## The mean nearest-neighbour distance, surface energy and work function of films that contain aluminium

This table collects the mean nearest-neighbour distance, surface energy and work function of 10 films that contain aluminium. Each value was calculated in GPAW with PBEsol.

| crystal | crystal structure | film | mean nearest-neighbour distance (Å) | surface energy (J/m²) | work function (eV) |
|---|---|---|---|---|---|
| NbAlRu2(110) | Heusler | 8.7 Å | 2.5760 | 2.80 | 4.575 |
| Al2CoRu(110) | P4/mmm | 4.1 Å | 2.4369 | 2.57 | 4.805 |
| Al4RuOs(110) | C2/m | 5.9 Å | 2.5139 | 2.55 | 4.333 |
| Al3CoNi2(10-10) | P-3m1 | 14.0 Å | 2.4172 | 2.23 | 4.479 |
| Al4CuRh(100) | I422 | 6.0 Å | 2.4630 | 1.75 | 4.352 |
| MgAl2Cu(001) | Cmcm | 3.5 Å | 2.5214 | 1.61 | 4.110 |
| Al3NiCu(11-20) | P3m1 | 6.1 Å | 2.4146 | 1.57 | 4.651 |
| BaSrAlGa3(11-20) | P3m1 | 8.8 Å | 2.8103 | 0.91 | 3.266 |
| BaAl4(100) | I4/mmm | 9.0 Å | 2.8353 | 0.90 | 3.530 |
| Al2Ga(001) | C2/c | 6.9 Å | 2.8466 | 0.76 | 4.031 |

Among these crystals, Al2Ga(001) has the largest mean nearest-neighbour distance, at 2.8466 Å, and Al3NiCu(11-20) the smallest, at 2.4146 Å. A crystal with a larger work function usually has a smaller mean nearest-neighbour distance, with some exceptions. One counterexample is NbAlRu2(110), whose work function of 4.575 eV is larger than that of Al4RuOs(110) (4.333 eV). Its mean nearest-neighbour distance of 2.5760 Å is nevertheless larger than the 2.5139 Å found for Al4RuOs(110). Likewise, Al2Ga(001) has a larger work function than BaSrAlGa3(11-20) (4.031 eV versus 3.266 eV), while its mean nearest-neighbour distance is larger, at 2.8466 Å against 2.8103 Å.